The table lists the work function and mean nearest-neighbour distance of 14 films with (001) faces, calculated with PBEsol in VASP 6.6.1.

```
crystal        crystal structure                     film  work function (eV)  mean nearest-neighbour distance (Å)
TaWMo(001)                     –  14 Å, Mo at the surface                4.57                               2.6987
ReSi(001)                  P2_13                    9.5 Å                4.62                               2.4353
InP(001)               rock salt                   10.9 Å                4.67                               2.6833
Hf2NbN3(001)                Immm                   19.0 Å                3.57                               2.1911
NaSi2(001)                P4_132                    4.8 Å                3.55                               2.5564
Ag(001)                      fcc                    6.1 Å                4.48                               2.8385
ZrHfN2(001)             I4_1/amd                    6.8 Å                2.30                               2.1945
Pd(001)                    Fd-3m                    6.6 Å                5.02                               2.5902
Al4InCo(001)                   –  13 Å, In at the surface                4.03                               2.5351
NbIrSi(001)                 Pnma                   10.9 Å                4.38                               2.4701
TaNb2CN2(001)               Immm                    4.7 Å                3.68                               2.1318
Al12W(001)                  Im-3                    7.5 Å                4.11                               2.6737
TiW2(001)                   Fmmm                   20.0 Å                5.12                               2.6824
Au(001)                      fcc                   10.2 Å                5.17                               2.8638
```

As a tendency, the work function increases with the mean nearest-neighbour distance. The tendency does not hold for Ag(001) and Pd(001). Although Ag(001) has a larger mean nearest-neighbour distance, 2.8385 Å against 2.5902 Å, its work function of 4.48 eV is smaller than the 5.02 eV of Pd(001). A similar exception appears for Al12W(001) relative to ReSi(001). Its mean nearest-neighbour distance is larger (2.6737 Å against 2.4353 Å), while its work function is smaller (4.11 eV against 4.62 eV). A similar mean nearest-neighbour distance does not imply a similar work function: Hf2NbN3(001) and ZrHfN2(001) have mean nearest-neighbour distances of 2.1911 Å and 2.1945 Å but work functions of 3.57 eV and 2.30 eV. Of all entries, Au(001) has the largest mean nearest-neighbour distance (2.8638 Å) and TaNb2CN2(001) the smallest mean nearest-neighbour distance (2.1318 Å).